Calculations with GFN1-xTB in tblite 0.8.0 supplied the distance to the site's neighbours and change in volume per atom for the 9 sulfur-doped crystals that contain phosphorus listed here.

<table>
<tr><th>crystal</th><th>crystal structure</th><th>defect</th><th>mean distance to neighbours (Å)</th><th>change in volume (%)</th></tr>
<tr><td>InP</td><td>rock salt</td><td>S-doped, cell of 32 atoms</td><td>2.73</td><td>−0.201</td></tr>
<tr><td>In5As4P</td><td>R3m</td><td>S-doped, cell of 30 atoms</td><td>2.61</td><td>0.244</td></tr>
<tr><td>In2AsP</td><td>P3m1</td><td>S-doped, cell of 36 atoms</td><td>2.60</td><td>0.249</td></tr>
<tr><td>AlInAsP</td><td>P3m1</td><td>S-doped, cell of 36 atoms</td><td>2.54</td><td>0.388</td></tr>
<tr><td>Al3In2As3P2</td><td>R3m</td><td>S-doped, cell of 30 atoms</td><td>2.40</td><td>0.483</td></tr>
<tr><td>AlIn2P3</td><td>P3m1</td><td>S-doped, cell of 24 atoms</td><td>2.56</td><td>0.554</td></tr>
<tr><td>Ga6SbAs2P3</td><td>P3m1</td><td>S-doped, cell of 36 atoms</td><td>2.54</td><td>0.584</td></tr>
<tr><td>Ga3InP4</td><td>R3m</td><td>S-doped, cell of 32 atoms</td><td>2.51</td><td>1.089</td></tr>
<tr><td>Al4AsP3</td><td>Pm</td><td>S-doped, cell of 32 atoms</td><td>2.43</td><td>1.664</td></tr>
</table>

Where the change in volume per atom is larger, the distance to the site's neighbours is generally smaller. One departure from the rule concerns S-doped Ga6SbAs2P3 and S-doped Al3In2As3P2. Although S-doped Ga6SbAs2P3 has the larger change in volume per atom (0.584 %, compared with 0.483 %), its distance to the site's neighbours of 2.54 Å is larger than the 2.40 Å of S-doped Al3In2As3P2.